This table collects the minimum direct gaps of 9 crystals that contain selenium. The values come from rev-vdW-DF2 calculations carried out in VASP. Prior to the calculations, each structure was relaxed using PBE. Mean atomic mass is determined by the formula and was not calculated.

| crystal | minimum direct gap (eV) | mean atomic mass (u) |
|---|---|---|
| RbK3Te4Se (R3m) | 0.94 | 88.0 |
| SnPb6Se7 (I4/mmm) | 0.16 | 136.8 |
| CdPbSeS (R3m) | 1.13 | 107.7 |
| RbK3SeS4 (R3m) | 1.35 | 45.6 |
| Pb2SeS (R-3m) | 0.42 | 131.4 |
| Zr3HfSe8 (I-42m) | 0.73 | 90.3 |
| Hf3TiSe8 (Pmm2) | 0.54 | 101.3 |
| RbKLa2Se4 (C2/m) | 2.36 | 89.8 |
| TaVSe5 (Pm) | 0.55 | 89.5 |

No crystal in the table exceeds the minimum direct gap of RbKLa2Se4, which is 2.36 eV. None falls below that of SnPb6Se7, which is 0.16 eV. A larger minimum direct gap generally goes with a lower mean atomic mass. CdPbSeS and TaVSe5 depart from this. CdPbSeS has the larger minimum direct gap (1.13 eV against 0.55 eV), yet its mean atomic mass is higher (107.7 u against 89.5 u). The same holds for RbKLa2Se4 relative to RbK3Te4Se. At 2.36 eV, its minimum direct gap is larger than the 0.94 eV of RbK3Te4Se, yet its mean atomic mass, 89.8 u, is higher than the 88.0 u of RbK3Te4Se. Dividing the table by whether the crystals contain potassium gives 3 crystals with a mean minimum direct gap of 1.55 eV and a remainder with a mean of 0.59 eV.